## Calculated formation energy, mean nearest-neighbour distance, minimum direct gap and minimum optical phonon frequency of crystals that contain sulfur

Calculated values of formation energy, mean nearest-neighbour distance, minimum direct gap and minimum optical phonon frequency for 15 crystals that contain sulfur follow. Method: PBEsol. Program: unnamed code.

```
crystal	structure	formation energy (eV/atom)	mean nearest-neighbour distance (Å)	minimum direct gap (eV)	min. optical phonon at Γ (cm⁻¹)
BaSnS3	P6_3/mmc	-1.0969	2.7180	0.4	-56.0
NaMgAlS3	C2/c	-1.0773	2.3339	2.0	-166.2
MgZn3S4	P3m1	-0.9650	2.3317	2.2	50.6
Zn3CdS4	P-4m2	-0.7721	2.3489	1.7	55.3
Zn2SeS	Pmn2_1	-0.7375	2.3473	1.5	54.8
Zn3Cd2SeS4	R3m	-0.6975	2.3786	1.1	33.0
AlAgSeS	I2_12_12_1	-0.6656	2.3607	1.5	12.8
Cd8Se3S5	P3m1	-0.6094	2.5466	0.6	18.1
Zn3TeSeS	P3m1	-0.5820	2.4265	0.3	30.1
GaInS3	R3c	-0.5706	2.4171	0.5	64.2
Ga4SeS3	Pm	-0.5643	2.3379	1.9	58.4
PbSbS2Br	C2/m	-0.5514	2.7175	1.3	19.3
CsCu3S2	C2/m	-0.5099	2.4461	0.6	29.4
GaAg2BS4	I-4	-0.4162	2.1201	1.7	33.0
CdPbSeS	Pmm2	-0.4070	2.6424	1.3	31.2
```

Across these crystals, formation energy and minimum optical phonon frequency vary without a clear connection. Phonon frequencies listed as negative are imaginary. A structure with such a mode is not stable in the form given.